In this example we computed the density, band gap and lattice parameter c of 11 crystals of space group Pnnm that contain sulfur. Every calculation used PBEsol and was run in VASP 6.6.1.

```
crystal,density (g/cm³),band gap (eV),c (Å)
LaAuS2,6.79,1.391,4.4130
Bi2SO2,9.21,0.770,3.8196
RhS2,5.85,0.000,3.6485
RuS2,6.10,0.665,3.5608
LiAgS2,4.16,0.378,3.5474
LiAuS2,5.95,0.952,3.5039
CoS2,5.00,0.000,3.4086
LiCuS2,3.53,0.333,3.3564
MnS2,4.91,0.000,3.1767
VS2,4.10,0.000,3.1372
CrS2,4.71,0.000,2.9919
```

As a rule, a larger band gap went along with a larger lattice parameter c in this table. The rule was a tendency, and it had exceptions. Not all crystals followed this. Compared with RhS2, LiAuS2 had a larger band gap, 0.952 eV against 0.000 eV, and still a smaller lattice parameter c, 3.5039 Å against 3.6485 Å.

The band gaps we obtained with PBEsol are likely to be smaller than measured band gaps, since this is usually the case for PBEsol.